Results for crystals of two elements: mean nearest-neighbour distance, Young's modulus and bulk modulus

Using UPET at the PET-OMat-S level, the mean nearest-neighbour distance, Young's modulus and bulk modulus were computed for 11 crystals of two elements, and the table below reports them.

| crystal | mean nearest-neighbour distance (Å) | Young's modulus (GPa) | bulk modulus (GPa) |
|---|---|---|---|
| Rh5Ru (C2/m) | 2.680 | 376.7 | 252.9 |
| FeCo9 (Amm2) | 2.467 | 209.5 | 103.7 |
| AlCu (P4/mmm) | 2.620 | 104.4 | 111.5 |
| TaSe4 (P4/mcc) | 2.628 | 75.2 | 48.2 |
| ZnAl4 (R-3m) | 2.820 | 60.7 | 73.9 |
| CoAu3 (Cu3Au type) | 2.860 | 58.5 | 133.1 |
| CaMg2 (P6_3/mmc) | 3.255 | 35.6 | 29.4 |
| InBi (zinc blende) | 2.972 | 25.5 | 29.6 |
| Na9Si4 (P6_3/mmc) | 2.859 | 25.5 | 19.8 |
| GaSb (NiAs type) | 2.910 | 22.9 | 55.3 |
| AlPb2 (I4/mmm) | 3.116 | 14.6 | 32.5 |

Looking at the mean nearest-neighbour distance column, CaMg2 stands at the top with 3.255 Å, whereas FeCo9, at 2.467 Å, has the smallest mean nearest-neighbour distance of the table. Across the table, crystals with a higher Young's modulus mostly have a smaller mean nearest-neighbour distance, although the link is not strict. One exception is CaMg2 compared with GaSb. Although the Young's modulus of CaMg2 is higher, at 35.6 GPa against 22.9 GPa, its mean nearest-neighbour distance of 3.255 Å is larger than the 2.910 Å of GaSb. The comparison of Rh5Ru with AlCu gives another exception. Although the Young's modulus of Rh5Ru is higher at 376.7 GPa, against 104.4 GPa for AlCu, its mean nearest-neighbour distance of 2.680 Å is larger than the 2.620 Å found for AlCu.